**Calculated lattice parameter a and Fermi velocity: crystals of the CsCl type**

The table lists lattice parameter a and Fermi velocity for 10 crystals of the CsCl type. All values were calculated with r2SCAN+SOC in VASP.

| crystal | a (Å) | mean Fermi velocity (×10⁵ m/s) |
|---|---|---|
| AlRh | 2.98 | 5.85 |
| AlIr | 3.00 | 4.88 |
| GaRh | 3.01 | 4.90 |
| PtRu | 3.09 | 3.57 |
| AgRu | 3.13 | 3.50 |
| InRh | 3.21 | 4.12 |
| ScAg | 3.42 | 5.18 |
| YRh | 3.42 | 5.13 |
| MgSc | 3.60 | 3.77 |
| PbTe | 3.98 | 5.15 |

Of the crystals in the table, AlRh has the highest Fermi velocity, at 5.85 ×10⁵ m/s. The lowest Fermi velocity belongs to AgRu, at 3.50 ×10⁵ m/s. Sorting the table by the Fermi velocity does not bring the lattice parameters a into any clear order. The series AlRh 5.85 ×10⁵ m/s, GaRh 4.90 ×10⁵ m/s, InRh 4.12 ×10⁵ m/s differs in one element only, taken from one group. Each step down lowers the Fermi velocity.